Computed surface energy, band gap and work function of films that contain aluminium

The table lists 10 films that contain aluminium. For each, it gives the surface energy, band gap and work function. The values were calculated with PBEsol in Quantum ESPRESSO 7.5.

| crystal | crystal structure | film | surface energy (J/m²) | band gap (eV) | work function (eV) |
|---|---|---|---|---|---|
| Sr2AlPd2(100) | Fdd2 | 10.2 Å | 1.0 | 0.00 | 2.976 |
| BaAl4(100) | I4/mmm | 13.6 Å | 0.9 | 0.00 | 3.504 |
| Y2AlSi2(100) | Immm | 8.1 Å | 1.6 | 0.00 | 3.689 |
| Al3Ni(010) | Pnma | 11.0 Å | 1.7 | 0.00 | 3.873 |
| TiAl2Co(11-20) | R3m | 7.1 Å | 1.5 | 0.00 | 3.892 |
| LaAl3Cu(100) | I4mm | 8.5 Å | 1.5 | 0.00 | 3.973 |
| ZnAl2Ga2Pt(010) | R3m | 4.2 Å | 1.1 | 0.00 | 4.399 |
| TiAl2Ni3(11-20) | P-3m1 | 4.1 Å | 1.9 | 0.00 | 4.649 |
| Al6Ni5Cu(010) | Cmmm | 6.1 Å | 1.8 | 0.00 | 4.744 |
| Li3AlGa2O6(100) | C2/m | 8.4 Å | 2.2 | 0.00 | 5.231 |

A larger work function generally went with a higher surface energy. This was a tendency, not a strict rule. Compare ZnAl2Ga2Pt(010) with Y2AlSi2(100). The work function of ZnAl2Ga2Pt(010) was 4.399 eV, that of Y2AlSi2(100) was 3.689 eV. The surface energy came to 1.1 J/m² and 1.6 J/m². So the surface energy of ZnAl2Ga2Pt(010) was lower, against the tendency. The surface energy ranged from 0.9 J/m² for BaAl4(100) to 2.2 J/m² for Li3AlGa2O6(100).